# Films with (100) faces: mean nearest-neighbour distance and surface energy

This table holds calculated mean nearest-neighbour distance and surface energy for 12 films with (100) faces. The calculations used PET-OMat-S+D3(BJ) and were run in UPET 0.3.1.

\begin{tabular}{lrrrr}
\hline
crystal & crystal structure & film & mean nearest-neighbour distance (Å) & surface energy (J/m²) \\
\hline
Si2CN4(100) & Aea2 & 13.8 Å & 1.49 & 1.40 \\
SiGeO4(100) & P-42\_1m & 6.5 Å & 1.77 & 1.29 \\
MgSiO3(100) & C2/m & 5.2 Å & 1.78 & 1.22 \\
ZrGeO4(100) & C2/m & 11.2 Å & 1.87 & 0.73 \\
GeSnO4(100) & Cmmm & 9.7 Å & 1.92 & 1.37 \\
ZnCd2S3(100) & C2 & 12.0 Å & 2.38 & 0.59 \\
AgAuS(100) & Cmcm & 8.9 Å & 2.43 & 0.38 \\
LaZnSbO(100) & P4/nmm & 8.4 Å & 2.46 & 0.94 \\
NbP(100) & I4\_1md & 8.4 Å & 2.47 & 3.34 \\
CdHgS2(100) & Pca2\_1 & 10.8 Å & 2.49 & 0.41 \\
LiAg3Cl4(100) & C2/m & 12.8 Å & 2.57 & 0.49 \\
NbAs2(100) & C2/m & 8.2 Å & 2.61 & 1.73 \\
\hline
\end{tabular}

Of all crystals listed, NbAs2(100) has the largest mean nearest-neighbour distance (2.61 Å) and Si2CN4(100) the smallest (1.49 Å). In this table the surface energy and the mean nearest-neighbour distance show no clear relation.